Calculated minimum direct gaps across crystals of four elements

We compute the minimum direct gaps of 17 crystals of four elements with RPBE, using PySCF 2.15.1, and collect the results in the table. Before these calculations, we relax the crystal structures with PBEsol. We derive the mean atomic mass from the formula, not from the calculations.

| crystal | structure | mean atomic mass (u) | minimum direct gap (eV) |
|---|---|---|---|
| Ba2ZrTiO6 | Fm-3m | 51.0 | 2.35 |
| YScAlN3 | P3m1 | 33.8 | 1.53 |
| AlGaInN3 | P3m1 | 42.3 | 0.96 |
| ZrTiSn2O6 | P4/mmm | 47.3 | 1.20 |
| TaNbAg2O6 | P4/m | 58.6 | 1.18 |
| YGaIn2N4 | P3m1 | 55.5 | 0.58 |
| AlGaIn2N4 | P3m1 | 47.8 | 0.33 |
| Ba2TaBiS6 | Fm-3m | 85.7 | 1.17 |
| ZrTiGe2O6 | P4mm | 38.0 | 2.71 |
| TiSnPb2O6 | P4/mmm | 67.7 | 2.19 |
| BaTi2PbO6 | P4/mmm | 53.6 | 1.53 |
| HfTiPb2O6 | P4/mmm | 73.7 | 2.34 |
| AlInAsP | R3m | 61.9 | 0.86 |
| AlGaSbAs | P3m1 | 73.3 | 0.30 |
| ZrTiPb2O6 | P4mm | 64.9 | 2.91 |
| Li2TaNbO6 | P4/m | 38.4 | 2.43 |
| Ba2TaBiO6 | Fm-3m | 76.1 | 2.74 |

The minimum direct gap ranges from 0.30 eV for AlGaSbAs to 2.91 eV for ZrTiPb2O6. Across the table, the mean atomic mass gives no clear guide to the minimum direct gap.

Averaged over the 4 crystals that contain gallium, the minimum direct gap comes to 0.54 eV, against 1.93 eV for the rest. Despite a similar mean atomic mass, 73.7 u for HfTiPb2O6 and 73.3 u for AlGaSbAs, the two differ clearly in the minimum direct gap: 2.34 eV against 0.30 eV.